# Results on mean nearest-neighbour distance and formation energy for crystals of three elements

Calculations with r2SCAN in VASP 6.6.1 have now been completed for 17 crystals of three elements, and the table presents the resulting mean nearest-neighbour distance and formation energy.

```
crystal    structure  mean nearest-neighbour distance (Å)  formation energy (eV/atom)
TaAlO4        Cmc2_1                               1.8354                     -2.9874
HfVN2            P-6                               2.0399                     -1.4167
BaTeO3        P2_1/m                               2.0472                     -2.1550
Ti3Mo5N8        Pmm2                               2.1454                     -1.0427
Zr4NbN5         R-3m                               2.2683                     -1.8237
Be4Te3Se       P-4m2                               2.3852                     -0.5558
TaPt2Si3      Pmc2_1                               2.4558                     -0.6280
Si5Sn2Pb        Cmm2                               2.4892                      0.2299
AlCu2Ag          R3m                               2.5360                     -0.0660
HfTi5Si6        Pmmm                               2.6345                     -0.4990
Cd3TeSe2      Cmc2_1                               2.6875                     -0.6761
Cu5Au5Sn2         P2                               2.7100                     -0.0106
PbSbS2      P6_3/mmc                               2.7649                     -0.1089
HgPbSe2        P-4m2                               2.7655                     -0.3190
MgAuPd6       P4/mmm                               2.7742                     -0.2763
La2Ga8Co      P4/mmm                               2.8068                     -0.4286
LaAlPb        I4_1md                               2.9333                     -0.5202
```

The highest formation energy in the table belongs to Si5Sn2Pb (0.2299 eV/atom), the lowest to TaAlO4 (-2.9874 eV/atom). The table shows a tendency for formation energy and mean nearest-neighbour distance to increase together, though not without exceptions. This does not hold for Si5Sn2Pb and LaAlPb. The formation energy is 0.2299 eV/atom for Si5Sn2Pb and -0.5202 eV/atom for LaAlPb, while the mean nearest-neighbour distance is 2.4892 Å and 2.9333 Å, so the mean nearest-neighbour distance of Si5Sn2Pb is smaller. For the 4 entries that contain lead, the mean formation energy amounts to -0.1795 eV/atom, as against -0.9666 eV/atom for the remainder.